## Calculated volume per atom and density of states near the Fermi level of crystals that contain indium

For 9 crystals that contain indium, the volume per atom and density of states near the Fermi level were calculated with AM05. The calculations were run in SIESTA 5.4.2, and the results are collected in the table below. Such calculations do not establish that the crystals can be made. Some of them have been described only on paper.

| crystal | structure | volume per atom (Å³) | DOS within 0.2 eV of the Fermi level (states/eV per atom) |
|---|---|---|---|
| In4C3 | R-3m | 17.0 | 0.05 |
| Ga3InAsN3 | P3m1 | 15.2 | 0.12 |
| HfInCu2 | Heusler | 15.7 | 0.32 |
| TiInBi2O6 | Amm2 | 14.6 | 0.33 |
| In2Ag2Sb | Cm | 21.9 | 0.37 |
| Ga4In | P4/nbm | 20.6 | 0.38 |
| InCu | CsCl type | 16.9 | 0.38 |
| MgIn | CsCl type | 23.2 | 0.40 |
| La6InCdC2 | P4/mmm | 27.9 | 1.01 |

A larger volume per atom usually goes together with a higher density of states near the Fermi level in this table. In4C3 and TiInBi2O6 run against this tendency. In4C3 has the larger volume per atom (17.0 Å³ against 14.6 Å³), yet its density of states near the Fermi level is lower (0.05 states/eV per atom against 0.33 states/eV per atom). The volume per atom ranges from 14.6 Å³ for TiInBi2O6 to 27.9 Å³ for La6InCdC2.